**Crystals of the CsCl type: mean nearest-neighbour distance, maximum zone-centre phonon frequency without LO shift and Fermi velocity**

Values of mean nearest-neighbour distance, maximum zone-centre phonon frequency without LO shift and Fermi velocity for 8 crystals of the CsCl type follow. They were calculated with SCAN in VASP. The mean atomic mass column comes from the formula alone.

```
crystal  mean nearest-neighbour distance (Å)  mean atomic mass (u)  max. phonon at Γ, no LO shift (cm⁻¹)  mean Fermi velocity (×10⁵ m/s)
NiSi                                  2.4152                    43                                 174.0                            7.08
NbV                                   2.7208                    72                                 255.4                            4.27
SrCd                                  3.4744                   100                                  76.4                            6.29
IrSi                                  2.5546                   110                                 217.7                            3.53
BaCd                                  3.6452                   125                                  98.5                            6.34
TaNb                                  2.8421                   137                                 188.1                            5.88
SrHg                                  3.4076                   144                                  94.6                            6.86
SrTl                                  3.4906                   146                                  83.0                            8.67
```

On the whole, the maximum zone-centre phonon frequency without LO shift is lower where the Fermi velocity is higher. NiSi is an exception: its Fermi velocity is higher than that of SrCd (7.08 ×10⁵ m/s against 6.29 ×10⁵ m/s), yet its maximum zone-centre phonon frequency without LO shift is higher (174.0 cm⁻¹ against 76.4 cm⁻¹). The Fermi velocity ranges from 3.53 ×10⁵ m/s for IrSi to 8.67 ×10⁵ m/s for SrTl. Mean Fermi velocity: 7.27 ×10⁵ m/s for the 3 crystals that contain strontium, 5.42 ×10⁵ m/s for the rest.